In the following table, 6 crystals that contain bromine are compared by their band gap and effective hole mass. These values come from calculations with LDA in VASP. A separate method, r2SCAN, was used to relax the crystal structures before these calculations were made. The mean atomic mass is included for comparison. It is found from the formula rather than from the calculations.

| crystal | band gap (eV) | hole mass (mₑ) | mean atomic mass (u) |
|---|---|---|---|
| KNaBr2 (P-3m1) | 3.81 | 1.1 | 55.47 |
| BiBrO (Pnma) | 2.59 | 1.2 | 101.63 |
| PbBr2 (P4_2/mnm) | 2.34 | 1.1 | 122.34 |
| Ag2SeBr6 (Fm-3m) | 0.60 | 1.0 | 86.02 |
| KAgBr2 (P-3m1) | 1.95 | 1.0 | 76.69 |
| CsCdBrCl2 (P4/mmm) | 1.04 | 0.5 | 79.22 |

Crystals with a larger band gap mostly have a larger effective hole mass as well, although this is a tendency and not a strict rule. An exception is KNaBr2: its band gap is larger than that of BiBrO (3.81 eV against 2.59 eV), yet its effective hole mass is smaller (1.1 mₑ against 1.2 mₑ). KNaBr2 has the largest band gap in the table (3.81 eV), while the smallest band gap belongs to Ag2SeBr6 (0.60 eV).